### Calculated surface energy, work function and mean nearest-neighbour distance for films with (100) faces

Calculations with PBE in the unnamed code give the surface energy, work function and mean nearest-neighbour distance of 11 films with (100) faces. The table collects the results.

```
crystal          crystal structure    film  surface energy (J/m²)  work function (eV)  mean nearest-neighbour distance (Å)
Hf5C2N3(100)                  R-3m  11.2 Å                  3.304               4.739                                2.183
Mn2AlB2(100)                  Cmmm   8.7 Å                  3.123               4.510                                2.009
TiSi(100)                     Pnma   9.8 Å                  2.318               2.978                                2.463
Rh5Ir(100)                    C2/m   6.6 Å                  2.047               5.030                                2.662
Sc3GaIn2N6(100)               C2/m  14.5 Å                  1.661               4.138                                2.155
AlCu(100)                     C2/m  15.9 Å                  1.496               3.999                                2.467
NiPdSiGe(100)               Pmn2_1   6.7 Å                  1.250               4.508                                2.335
LiTiO2(100)               I4_1/amd   8.1 Å                  0.871               2.141                                1.989
CoCu2O3(100)                  Pmmn   5.7 Å                  0.504               5.853                                1.794
Na2Au(100)                  I4/mcm   7.4 Å                  0.371               2.530                                2.938
PdSe2(100)                    Pbca   6.3 Å                  0.193               5.121                                2.491
```

No clear connection between the work function and the mean nearest-neighbour distance can be seen here. The work function reaches its maximum for CoCu2O3(100) and its minimum for LiTiO2(100). The two values are 5.853 eV and 2.141 eV.